## Computed values: elastic constant C33 and bulk modulus of crystals of space group I4/mmm

Below are 18 crystals of space group I4/mmm. For each, the elastic constant C33 and bulk modulus were calculated. The calculations used PET-OMAD-S in UPET.

```
crystal	C33 (GPa)	bulk modulus (GPa)
Ba2Hg	21.33	15.74
RbO2	81.67	27.79
KLiO	53.26	29.33
Ba2HgH6	45.47	33.57
KCuO	59.01	34.52
Ca4Bi2O	84.78	46.62
Nb2S5	50.73	57.41
BaCaPd4Sb4	125.41	70.81
TlPd3	191.42	155.21
YRu2P2	255.96	165.68
ZrPd2Si2	277.96	167.42
TaSi2	339.77	173.07
YNi2B2C	279.24	190.73
YAl2GaN4	477.82	191.92
YSc2AlN4	439.28	195.38
TiW2	277.60	207.29
Zr2HfC3	498.33	227.16
Ti3Nb2N5	543.99	279.55
```

The bulk modulus is highest for Ti3Nb2N5 and lowest for Ba2Hg. The values are 279.55 GPa and 15.74 GPa. Where the bulk modulus is higher, the elastic constant C33 is mostly higher too. Nb2S5 is an exception. Its bulk modulus is higher than that of RbO2, 57.41 GPa against 27.79 GPa. Yet its elastic constant C33 is lower, 50.73 GPa against 81.67 GPa. The mean bulk modulus is 34.56 GPa for the 4 crystals that contain oxygen. It is 152.21 GPa for the remaining ones.